**Films that contain sodium: calculated electron affinity, minimum direct gap and ionisation energy**

Calculated electron affinity, minimum direct gap and ionisation energy are given below for 11 films that contain sodium. All values were obtained with SCAN using VASP 6.6.1. The crystal structures were relaxed beforehand with PBEsol.

| crystal | crystal structure | film | electron affinity (eV) | minimum direct gap (eV) | ionisation energy (eV) |
|---|---|---|---|---|---|
| NaF(001) | rock salt | 6.9 Å | 0.7 | 6.5 | 7.21 |
| NaCl(001) | rock salt | 5.6 Å | 1.3 | 5.9 | 7.18 |
| Na2SO4(001) | Fddd | 15.4 Å | 1.8 | 5.6 | 7.40 |
| Na4H2ICl(11-20) | – | 7 Å, I at the surface | 1.7 | 4.0 | 5.55 |
| Na2HCl(11-20) | – | 7 Å, Cl at the surface | 1.1 | 3.9 | 5.04 |
| Na2ZnGeO4(110) | C222_1 | 10.9 Å | 2.6 | 3.2 | 5.76 |
| Na2Zn2S3(010) | P2_1/c | 10.6 Å | 2.3 | 2.9 | 5.21 |
| NaBS2(110) | P2_1/c | 8.5 Å | 2.9 | 2.4 | 5.32 |
| RbNaLi2O2(100) | Pmn2_1 | 3.4 Å | 1.1 | 1.9 | 2.95 |
| NaSbTeSe(11-20) | R3m | 10.6 Å | 3.8 | 1.0 | 4.72 |
| NaLiSb2Se4(010) | Cm | 11.5 Å | 4.4 | 0.5 | 4.90 |

Where the minimum direct gap is larger, the electron affinity is usually smaller, although the relation is not strict. Na2SO4(001) does not follow this pattern: its minimum direct gap is larger than that of RbNaLi2O2(100) (5.6 eV against 1.9 eV), yet its electron affinity is larger (1.8 eV against 1.1 eV). Averaged over the 3 crystals that contain chlorine, the electron affinity is 1.4 eV, compared with 2.5 eV for the others. Of the crystals listed, NaLiSb2Se4(010) has the largest electron affinity (4.4 eV) and NaF(001) the smallest (0.7 eV).